# A table of band gap, ionisation energy and electron affinity for films with (110) faces

We calculated the band gap, ionisation energy and electron affinity of 7 films with (110) faces with PBE+D3(BJ), using GPAW, and collected the results in the table below. The structures come from an earlier relaxation with PBE.

| crystal | crystal structure | film | band gap (eV) | ionisation energy (eV) | electron affinity (eV) |
|---|---|---|---|---|---|
| LiZnP(110) | half-Heusler | 14.2 Å | 1.1 | 4.12 | 3.0 |
| SiS2(110) | I-42d | 12.0 Å | 2.5 | 6.77 | 4.3 |
| HgSe(110) | zinc blende | 4.4 Å | 1.1 | 5.41 | 4.3 |
| Al2O3(110) | C2/m | 8.6 Å | 3.2 | 6.43 | 3.2 |
| In2AsP(110) | I-42d | 8.6 Å | 1.0 | 5.08 | 4.1 |
| ZnTe(110) | zinc blende | 8.7 Å | 1.7 | 5.24 | 3.5 |
| GaN(110) | zinc blende | 9.6 Å | 1.5 | 5.79 | 4.3 |

The range of band gap runs from 1.0 eV for In2AsP(110) up to 3.2 eV for Al2O3(110). Crystals with a larger band gap tend to have a higher ionisation energy as well. LiZnP(110) and In2AsP(110) go against this. LiZnP(110) has the larger band gap (1.1 eV against 1.0 eV), yet its ionisation energy is lower (4.12 eV against 5.08 eV).